Point defects in crystals that contain magnesium: maximum gap near the Fermi level and maximum shift of a host atom

For 8 point defects in crystals that contain magnesium, the maximum gap near the Fermi level and maximum shift of a host atom were calculated with r2SCAN+D3(BJ)-ATM, using the unnamed plane-wave code, and the results are collected in the following table.

| crystal | crystal structure | defect | max. gap near the Fermi level (eV) | max. shift of a host atom (Å) |
|---|---|---|---|---|
| Mg2ZnO3 | P-3m1 | O vacancy (next to 6 Mg), cell of 23 atoms | 1.6 | 0.012 |
| MgGa2GeN4 | I-4 | Ge-on-Ga antisite (site 1 of 2), cell of 40 atoms | 2.4 | 0.059 |
| Sr2MgWO6 | I4/m | W-on-Mg antisite, cell of 40 atoms | 2.4 | 0.077 |
| MgCdSeS | P3m1 | S-on-Se antisite, cell of 36 atoms | 2.0 | 0.118 |
| Mg2BiSb3O12 | Cmm2 | O vacancy (site 2 of 6), cell of 35 atoms | 0.6 | 0.262 |
| MgZnSi2N4 | Pc | Si vacancy (site 1 of 2), cell of 31 atoms | 2.4 | 0.312 |
| Mg5Zn2O7 | C2/m | O vacancy (next to 4 Mg and 2 Zn), cell of 55 atoms | 2.9 | 0.375 |
| Mg2Zn4Te5Se | P3m1 | Te vacancy (site 4 of 5), cell of 35 atoms | 1.4 | 1.091 |

At the extremes of the table are the Te vacancy in Mg2Zn4Te5Se, whose maximum shift of a host atom of 1.091 Å is the largest maximum shift of a host atom listed, and the O vacancy in Mg2ZnO3, whose maximum shift of a host atom of 0.012 Å is the smallest maximum shift of a host atom. Comparing the maximum shift of a host atom with the maximum gap near the Fermi level across the table reveals no consistent pattern.